### Aluminium vacancies in crystals that contain nitrogen: calculated outward shift of the neighbours and gap between filled and empty levels

This memo covers 13 aluminium vacancies in crystals that contain nitrogen. For each one the table gives the outward shift of the neighbours and gap between filled and empty levels, calculated with r2SCAN in VASP.

```
crystal     crystal structure                                      defect  mean outward shift of neighbours (Å)  gap between filled and empty levels (eV)
Al5InN6                    R3  Al vacancy (site 2 of 3), cell of 23 atoms                                 0.211                                     0.399
GaAlN2                   R-3m                Al vacancy, cell of 51 atoms                                 0.146                                     0.000
AlBN2                     R3m                Al vacancy, cell of 63 atoms                                 0.029                                     1.246
YSc2AlN4                 P2/m                Al vacancy, cell of 31 atoms                                 0.235                                     0.000
Al2Ga3N5                  R3m  Al vacancy (site 2 of 2), cell of 39 atoms                                 0.241                                     0.508
GaAl3N4                  P3m1  Al vacancy (site 3 of 3), cell of 31 atoms                                 0.221                                     0.796
Al4InN5                  R-3m  Al vacancy (site 2 of 2), cell of 39 atoms                                 0.089                                     0.000
ScAl5N6                    R3  Al vacancy (site 2 of 3), cell of 23 atoms                                 0.286                                     0.000
Al5GaN6                  P3m1  Al vacancy (site 1 of 5), cell of 47 atoms                                 0.209                                     0.334
Sc2Al2InN5               R-3m                Al vacancy, cell of 39 atoms                                 0.125                                     0.000
Al3Ga2InN6                 Cm  Al vacancy (site 3 of 3), cell of 35 atoms                                 0.236                                     0.184
Sc2AlInN4               P-4m2                Al vacancy, cell of 31 atoms                                 0.471                                     0.000
Al2GaInN4                  Pm  Al vacancy (site 2 of 2), cell of 31 atoms                                 0.293                                     0.442
```

I see no clear relation between outward shift of the neighbours and gap between filled and empty levels in this table. Taking only the 4 crystals that contain scandium, I get a mean gap between filled and empty levels of 0.000 eV, compared with 0.434 eV for all other entries.